# Table of band gap and volume per atom for crystals that contain indium

Here we look at 13 crystals that contain indium. Their band gap and volume per atom were calculated in Quantum ESPRESSO 7.5 with WC, and the table below shows the results. The mean atomic mass is included for comparison. It follows from the formula rather than from any calculation.

```
crystal             band gap (eV)  mean atomic mass (u)  volume per atom (Å³)
Al2InBi3 (P3m1)              0.00                132.62                  34.0
In4I2BrCl (Cm)               0.87                103.55                  32.0
In3Sb2P (I-4m2)              0.00                103.16                  31.4
Ga3InSb4 (P-43m)             0.00                101.38                  30.1
In2SbP (P-4m2)               0.00                 95.59                  29.8
InTe (rock salt)             0.00                121.21                  29.3
LaIn3 (Cu3Au type)           0.00                120.84                  26.2
La3InO (Pm-3m)               0.00                109.51                  25.2
InO (I4/mmm)                 0.54                 65.41                  18.1
Li2InPd (F-43m)              0.00                 58.78                  15.8
LuInN2 (P4/mmm)              0.00                 79.45                  12.8
ScInO3 (R-3)                 3.20                 41.55                  12.1
AlInCu2O4 (P-3m1)            0.68                 41.61                  11.7
```

Crystals with a larger volume per atom tend to have a higher mean atomic mass as well. You can see an exception in In4I2BrCl and InTe: In4I2BrCl has the larger volume per atom of the two, 32.0 Å³ compared with 29.3 Å³, and still its mean atomic mass (103.55 u) is lower than that of InTe (121.21 u). The volume per atom ranges from 11.7 Å³ for AlInCu2O4 up to 34.0 Å³ for Al2InBi3.